Calculated density, minimum optical phonon frequency, density of states at the Fermi level and maximum zone-centre phonon frequency without LO shift of crystals that contain magnesium

Every value in the table below is a calculated one: the unnamed code was used with PBEsol to obtain the density, minimum optical phonon frequency, density of states at the Fermi level and maximum zone-centre phonon frequency without LO shift of 8 crystals that contain magnesium.

```
crystal    structure  density (g/cm³)  min. optical phonon at Γ (cm⁻¹)  DOS at the Fermi level (states/eV per atom)  max. phonon at Γ, no LO shift (cm⁻¹)
Mg2HfNbO6     P4/mmm             5.37                             −240                                          0.2                                   812
MgCu3O4         P3m1             5.13                               51                                          1.0                                   581
LaMg7         P4/mmm             2.61                               72                                          0.5                                   239
MgCoNi2C      P4/mmm             6.67                              135                                          0.7                                   666
MgCuO2          R-3m             5.32                              142                                          0.9                                   491
MgFeO2          R-3m             4.95                              200                                          0.4                                   541
MgCoO2          R-3m             5.22                              223                                          0.7                                   546
MgCrO2          R-3m             4.98                              271                                          0.4                                   528
```

If you compare the density of states at the Fermi level with the density crystal by crystal, no clear trend appears. Although the density is almost equal for Mg2HfNbO6 (5.37 g/cm³) and MgCuO2 (5.32 g/cm³), their density of states at the Fermi level differs clearly, 0.2 states/eV per atom against 0.9 states/eV per atom.

When reading the phonon table, keep in mind that negative frequencies are really imaginary ones, listed with a minus sign. Their presence tells us that the structure, as given here, is not stable.